Results for crystals of space group Cmmm that contain lead: volume per atom, shear modulus and minimum optical phonon frequency

This table gives calculated values, not measured ones: the volume per atom, shear modulus and minimum optical phonon frequency of 8 crystals of space group Cmmm that contain lead, obtained with PBEsol in VASP.

```json
[
  {"crystal": "SiGe2PbO8", "volume per atom (Å³)": 10.1, "shear modulus (GPa)": 108, "min. optical phonon at Γ (cm⁻¹)": 97},
  {"crystal": "Si2SnPbO8", "volume per atom (Å³)": 10.4, "shear modulus (GPa)": 107, "min. optical phonon at Γ (cm⁻¹)": 84},
  {"crystal": "SiSn2PbO8", "volume per atom (Å³)": 11.4, "shear modulus (GPa)": 90, "min. optical phonon at Γ (cm⁻¹)": 84},
  {"crystal": "SrZr2PbO6", "volume per atom (Å³)": 13.9, "shear modulus (GPa)": 88, "min. optical phonon at Γ (cm⁻¹)": -86},
  {"crystal": "Sn3PbO8", "volume per atom (Å³)": 12.7, "shear modulus (GPa)": 73, "min. optical phonon at Γ (cm⁻¹)": 73},
  {"crystal": "GePbO4", "volume per atom (Å³)": 11.7, "shear modulus (GPa)": 52, "min. optical phonon at Γ (cm⁻¹)": 49},
  {"crystal": "Mg3PbSe2S2", "volume per atom (Å³)": 21.1, "shear modulus (GPa)": 37, "min. optical phonon at Γ (cm⁻¹)": 57},
  {"crystal": "In3Pb", "volume per atom (Å³)": 26.8, "shear modulus (GPa)": 6, "min. optical phonon at Γ (cm⁻¹)": 29}
]
```

A higher minimum optical phonon frequency tends to go with a smaller volume per atom in this table. Sn3PbO8 departs from this tendency: its minimum optical phonon frequency is higher than that of GePbO4 (73 cm⁻¹ against 49 cm⁻¹), yet its volume per atom is larger (12.7 Å³ against 11.7 Å³).

The table lists negative phonon frequencies where they occur. A negative value stands for an imaginary frequency, and an imaginary frequency means the structure is not stable in this form. Some of the crystals here exist only on paper, and calculations like these do not tell which of them can be made.